## Crystals of space group P4/mmm that contain rhodium: density, elastic constant C44 and mean nearest-neighbour distance

For 9 crystals of space group P4/mmm that contain rhodium, the density, elastic constant C44 and mean nearest-neighbour distance were calculated with GPAW at the PBEsol level and are given in the table.

| crystal | density (g/cm³) | C44 (GPa) | mean nearest-neighbour distance (Å) |
|---|---|---|---|
| Fe2CoRh | 9.38 | 136.11 | 2.48 |
| Al2NiRh | 7.12 | 120.63 | 2.52 |
| Al2Rh | 5.20 | 59.26 | 2.54 |
| Al2CuRh | 6.96 | 108.08 | 2.57 |
| TiAl5Rh | 4.25 | 71.58 | 2.58 |
| NbCo2Rh | 10.39 | 189.27 | 2.60 |
| NbRhIr2 | 16.62 | 245.06 | 2.73 |
| TiAl2Rh | 5.81 | 109.93 | 2.74 |
| TaRh | 15.24 | 123.98 | 2.77 |

The elastic constant C44 is highest for NbRhIr2 (245.06 GPa) and lowest for Al2Rh (59.26 GPa). The density and the elastic constant C44 tend to increase together: crystals with a higher density mostly have a higher elastic constant C44. This does not hold for Al2Rh and TiAl5Rh: Al2Rh has the higher density of the two, 5.20 g/cm³ compared with 4.25 g/cm³, while its elastic constant C44 of 59.26 GPa is lower than the 71.58 GPa of TiAl5Rh. For the 5 crystals that contain aluminium, the mean elastic constant C44 is 93.90 GPa. The rest have a mean of 173.61 GPa.